Values of lattice parameters c for crystals of space group P-3m1 that contain silicon

We calculated the lattice parameters c of 7 crystals of space group P-3m1 that contain silicon with revPBE, using SIESTA 5.4.2, and collected the results in this table. Unlike the other columns, the mean atomic mass is simply worked out from each formula.

```
crystal   mean atomic mass (u)    c (Å)
Si2Sn                       58  10.4669
Ni7IrSi4                    60  10.2355
Ni7RuSi4                    52  10.2333
CoNi7Si4                    49  10.0428
Si2Ge                       43   9.7396
CoNi2Si6                    38   9.4062
Si2C                        23   8.5671
```

Si2Sn comes out on top for lattice parameter c with 10.4669 Å, while Si2C sits at the bottom with 8.5671 Å. On the whole, a larger lattice parameter c goes along with a higher mean atomic mass in this table. Si2Sn and Ni7IrSi4 go against the trend. With 10.4669 Å against 10.2355 Å, Si2Sn has the larger lattice parameter c, yet its mean atomic mass of 58 u is lower than the 60 u of Ni7IrSi4.